Elastic constant C11 and elastic constant C33 of crystals of space group R3m: calculated values

The table lists the elastic constant C11 and elastic constant C33 of 18 crystals of space group R3m, calculated with PET-OMAD-S in UPET 0.3.1.

| crystal | C11 (GPa) | C33 (GPa) |
|---|---|---|
| Ta3C2 | 415.8 | 450 |
| Zn3Al2Pt3 | 182.2 | 113 |
| Ga3In2As4N | 39.0 | 140 |
| GaIn4As5 | 92.7 | 102 |
| AuSbTe2 | 87.5 | 84 |
| Si2GeSn2C3 | 232.9 | 137 |
| CdSnBiAs | 73.6 | 54 |
| Zn2Cd2TeSe3 | 81.1 | 91 |
| Al5In2P7 | 133.1 | 147 |
| VGaGeC | 121.1 | 213 |
| Si3Ge | 153.6 | 163 |
| AlGa4As5 | 121.3 | 129 |
| HfCdAu2Sn2 | 132.1 | 135 |
| HfTaC2 | 278.9 | 289 |
| GaIn6Sb7 | 75.3 | 80 |
| Zr3VC2N2 | 423.6 | 397 |
| InCuTeS | 80.2 | 85 |
| GeSn2C2 | 206.8 | 141 |

Most crystals with a higher elastic constant C33 also show a higher elastic constant C11. One exception is Ga3In2As4N against GaIn4As5: Ga3In2As4N has the higher elastic constant C33 (140 GPa against 102 GPa), yet its elastic constant C11 is lower (39.0 GPa against 92.7 GPa). The elastic constant C33 is highest for Ta3C2, at 450 GPa, and lowest for CdSnBiAs, at 54 GPa. Mean elastic constant C33: 271 GPa for the 6 crystals that contain carbon, 110 GPa for the rest. The elastic constant C33 of Ga3In2As4N, 140 GPa, is close to that of GeSn2C2, 141 GPa. Their elastic constants C11 differ clearly: 39.0 GPa against 206.8 GPa.